## Crystals of space group P3m1: calculated volume per atom, minimum optical phonon frequency and maximum zone-centre phonon frequency without LO shift

Calculated values only: volume per atom, minimum optical phonon frequency and maximum zone-centre phonon frequency without LO shift of 13 crystals of space group P3m1, obtained with MACE 0.3.16 at the MACE-MPA-0+D3(BJ) level. The mean atomic mass is not a calculated result. It follows directly from the formula.

| crystal | volume per atom (Å³) | mean atomic mass (u) | min. optical phonon at Γ (cm⁻¹) | max. phonon at Γ, no LO shift (cm⁻¹) |
|---|---|---|---|---|
| Si2SnCO8 | 17.606 | 26.2 | -229 | 1205.7 |
| SiGe2SnO8 | 21.995 | 35.0 | -162 | 1106.2 |
| AlGaPN | 15.299 | 35.4 | 114 | 601.8 |
| K2NaNb3S9 | 22.959 | 44.6 | -78 | 467.7 |
| Zr2SeS3 | 23.021 | 59.6 | 20 | 319.7 |
| ZrPtS4 | 20.580 | 69.1 | 22 | 338.6 |
| Ga4SbAs2P | 23.664 | 72.7 | 44 | 361.6 |
| AlIn2As3 | 26.515 | 80.2 | 27 | 344.1 |
| Cd2SeS | 27.080 | 84.0 | 33 | 254.8 |
| CdHgSeS | 27.442 | 106.0 | 26 | 237.2 |
| GaInSb2 | 31.673 | 107.0 | 39 | 203.6 |
| ZnCdTe2 | 31.799 | 108.2 | 30 | 169.1 |
| ZnHg2Te2S | 29.950 | 125.6 | 15 | 243.1 |

A higher mean atomic mass tends to come with a larger volume per atom in this set. Not every pair fits. ZrPtS4 has 69.1 u for the mean atomic mass and K2NaNb3S9 has 44.6 u, but the volume per atom of ZrPtS4 (20.580 Å³) is smaller than that of K2NaNb3S9 (22.959 Å³). Of all entries, ZnCdTe2 has the largest volume per atom (31.799 Å³) and AlGaPN the smallest (15.299 Å³). In the phonon table, a negative frequency stands for an imaginary one. Any such entry means the structure is not stable in this form.